Table of density and mean nearest-neighbour distance for crystals that contain rubidium

Using UPET 0.3.1 with PET-MAD-S 1.6, we computed the density and mean nearest-neighbour distance of 11 crystals that contain rubidium. The results are listed in the table. The column with the mean atomic mass was added from the formulas and was not an output of the calculations.

```
crystal     structure  density (g/cm³)  mean nearest-neighbour distance (Å)  mean atomic mass (u)
Rb3NaH4          Pmmm             2.49                                 2.77                 35.43
RbK5Cl6          C2/m             2.14                                 3.13                 41.14
RbNaS          P4/nmm             2.82                                 3.00                 46.84
RbK2BiCl6       Fm-3m             2.57                                 3.00                 58.53
Rb6Br4O          R-3c             3.43                                 3.01                 77.13
Rb6Br5Cl         C2/m             3.78                                 3.53                 78.98
Rb2SbBr6        Fm-3m             4.14                                 2.93                 85.79
Rb2CdI2Cl2     I4/mmm             3.98                                 2.98                 86.86
RbInTe2        I4/mcm             5.09                                 3.06                113.87
RbHfAgTe3      P2_1/m             6.35                                 2.96                125.77
Rb3Au3Sb2        R-3m             6.83                                 3.07                136.35
```

Across the table, the mean nearest-neighbour distance did not follow the mean atomic mass in any clear way. At the top end, the mean nearest-neighbour distance of Rb6Br5Cl was 3.53 Å. At the bottom end was Rb3NaH4, with a mean nearest-neighbour distance of 2.77 Å.